The table that follows gives calculated values of lattice parameter b and entropy at 298 K for 9 crystals of space group Cm that contain antimony. All calculations were run in VASP 6.6.1 with PBEsol.

| crystal | b (Å) | entropy at 298 K (J/(K·mol of atoms)) |
|---|---|---|
| Ca2MgCd3Sb4 | 4.642 | 43.2 |
| In3SbAsP | 4.354 | 39.1 |
| Ca2Mg3CdSb4 | 4.643 | 38.4 |
| Ba2Mg4Sb3As | 4.689 | 38.1 |
| Mg6SbAs3 | 4.349 | 33.7 |
| Ga3SbAsP | 4.056 | 33.1 |
| Al2GaSb2P | 4.181 | 31.5 |
| Al3SbAsP | 4.079 | 27.9 |
| B3SbAsP | 3.415 | 15.9 |

Where the entropy at 298 K is higher, the lattice parameter b is usually larger too. The tendency is not without exceptions. Thus Ca2MgCd3Sb4 has a higher entropy at 298 K than Ba2Mg4Sb3As (43.2 J/(K·mol of atoms) against 38.1 J/(K·mol of atoms)), yet its lattice parameter b is smaller: 4.642 Å compared with 4.689 Å. Along B3SbAsP 15.9 J/(K·mol of atoms), Al3SbAsP 27.9 J/(K·mol of atoms), Ga3SbAsP 33.1 J/(K·mol of atoms), In3SbAsP 39.1 J/(K·mol of atoms), where only one element changes as one goes down its group, the entropy at 298 K grows from each member to the next.